Each of the 9 indium-doped crystals in the table has been treated with r2SCAN in the unnamed plane-wave code, and the maximum gap near the Fermi level, change in volume per atom and substitution energy given there are the results of these calculations.

| crystal | crystal structure | defect | max. gap near the Fermi level (eV) | change in volume (%) | substitution energy (eV) |
|---|---|---|---|---|---|
| AlGa5N6 | Cm | In-doped, cell of 48 atoms | 2.50 | 1.40 | 1.62 |
| BaAu2SnS4 | C222_1 | In-doped, cell of 32 atoms | 1.16 | -1.53 | 0.18 |
| MgGa2O4 | Imma | In-doped, cell of 56 atoms | 3.30 | 1.51 | 1.04 |
| SiGeSnN4 | Pm | In-doped, cell of 28 atoms | 2.04 | -0.05 | 1.56 |
| MgGeO3 | R-3 | In-doped, cell of 40 atoms | 4.06 | 3.45 | 5.52 |
| Mg3Zn2O5 | I4/mmm | In-doped, cell of 50 atoms | 2.42 | 2.80 | 5.02 |
| Zr3GeO8 | Cmmm | In-doped, cell of 48 atoms | 2.94 | 0.26 | 7.23 |
| ZnSiN2 | I-42d | In-doped, cell of 32 atoms | 3.22 | 2.86 | 3.17 |
| BN | wurtzite | In-doped, cell of 72 atoms | 5.56 | 3.87 | 9.78 |

Within this set, In-doped BN shows the largest change in volume per atom and In-doped BaAu2SnS4 the smallest. Broadly speaking, maximum gap near the Fermi level and change in volume per atom move together: the crystals whose maximum gap near the Fermi level is larger mostly show a larger change in volume per atom. The tendency is not without exceptions. Thus In-doped Zr3GeO8 has a larger maximum gap near the Fermi level than In-doped Mg3Zn2O5 (2.94 eV against 2.42 eV), yet its change in volume per atom is smaller: 0.26 % compared with 2.80 %. Defect energies in this section are for neutral defects, with atoms exchanged with the pure elements.